# Maximum shift of a host atom, outward shift of the neighbours and defect formation energy of point defects in crystals that contain gallium

MACE 0.3.16 was used with MACE-MPA-0 to calculate maximum shift of a host atom, outward shift of the neighbours and defect formation energy. The calculations cover 17 point defects in crystals that contain gallium. The table below gives the results.

```
crystal     crystal structure                                                                        defect  max. shift of a host atom (Å)  mean outward shift of neighbours (Å)  defect formation energy (eV)
AlGaIn2N4                 I-4  In-on-Al antisite, +1.5% biaxial strain in the (001) plane, cell of 32 atoms                          0.227                                 0.222                           3.4
AlGaCu2O4               P-3m1                                                  Al vacancy, cell of 31 atoms                          0.166                                 0.160                           8.8
GaInAs2                 P-4m2                                           In-on-Ga antisite, cell of 32 atoms                          0.134                                 0.134                           0.2
Sr2GaSbO6                I4/m                                                  Sb vacancy, cell of 39 atoms                          0.210                                 0.096                          10.5
Ga2RhRu               Heusler                                           Ga-on-Ru antisite, cell of 32 atoms                          0.096                                 0.096                           1.1
AlGa2In3N6               P3m1                                    In vacancy (site 1 of 3), cell of 35 atoms                          0.433                                 0.080                           5.0
AlGa5As5P                  Pm                             As-on-Ga antisite (site 5 of 5), cell of 24 atoms                          0.150                                 0.070                           1.7
GaP                      R-3m                                            Ga-on-P antisite, cell of 28 atoms                          0.071                                 0.069                           0.5
Al5GaAs6                 P3m1                             Ga-on-As antisite (site 1 of 6), cell of 48 atoms                          0.049                                 0.046                           2.0
ScGaIn2N4                P3m1                                    In vacancy (site 1 of 2), cell of 31 atoms                          0.198                                 0.040                           4.4
AlGa2InO6                  Cm                     O vacancy (next to 2 Al, 1 Ga and 1 In), cell of 29 atoms                          0.317                                -0.007                           4.8
Al2GaN3                  Immm                                     N vacancy (site 2 of 2), cell of 29 atoms                          0.395                                -0.055                           3.8
AlGa3O6                    R3                             Al-on-Ga antisite (site 1 of 3), cell of 40 atoms                          0.072                                -0.056                          -2.8
ScGaN2                   P3m1                                           Ga-on-Sc antisite, cell of 36 atoms                          0.098                                -0.094                           2.4
Ga2Ag                  P4/mmm                                                  Ag vacancy, cell of 23 atoms                          0.175                                -0.113                           0.1
GaAlP2                    R3m                                                  Ga vacancy, cell of 27 atoms                          0.127                                -0.117                           2.8
LaGa2                  P6/mmm                                                  Ga vacancy, cell of 23 atoms                          0.122                                -0.122                           1.8
```

In this table, a higher defect formation energy tends to go with a larger maximum shift of a host atom. The tendency has exceptions. Compare the Ga-on-As antisite in Al5GaAs6 with the Ag vacancy in Ga2Ag. The defect formation energy is 2.0 eV for the Ga-on-As antisite in Al5GaAs6 and 0.1 eV for the Ag vacancy in Ga2Ag, so it is higher for the Ga-on-As antisite in Al5GaAs6. The maximum shift of a host atom is 0.049 Å for the Ga-on-As antisite in Al5GaAs6 and 0.175 Å for the Ag vacancy in Ga2Ag, which is smaller for the Ga-on-As antisite in Al5GaAs6. Another exception is the Al vacancy in AlGaCu2O4 compared with the In-on-Al antisite in AlGaIn2N4. The Al vacancy in AlGaCu2O4 has the higher defect formation energy, at 8.8 eV against 3.4 eV. Its maximum shift of a host atom is nonetheless smaller, at 0.166 Å against 0.227 Å. Consider the 4 crystals that contain oxygen. Their defect formation energy averages 5.3 eV. The remaining crystals average 2.2 eV.

The workflow treats the defects as neutral. The reference for exchanged atoms is the pure elements.